All values in the table were calculated with optB88-vdW using CP2K. They cover the maximum shift of a host atom and outward shift of the neighbours of 6 tin vacancies.

```
crystal	crystal structure	defect	max. shift of a host atom (Å)	mean outward shift of neighbours (Å)
SnTe	rock salt	Sn vacancy, cell of 31 atoms	0.0	0.01
TaSn4S10	P-3m1	Sn vacancy (site 2 of 2), cell of 44 atoms	0.3	-0.12
GeSn2Te2Se	P3m1	Sn vacancy (next to 6 Te), cell of 23 atoms	0.4	-0.07
ZrSnS4	P2/m	Sn vacancy, cell of 23 atoms	0.9	-0.08
NbSnS4	P-3m1	Sn vacancy, cell of 23 atoms	1.0	-0.05
PtSnS4	P-3m1	Sn vacancy, cell of 23 atoms	1.1	-0.02
```

The largest outward shift of the neighbours belongs to the Sn vacancy in SnTe and the smallest outward shift of the neighbours to the Sn vacancy in TaSn4S10. In this set, knowing the outward shift of the neighbours gives no useful indication of the maximum shift of a host atom.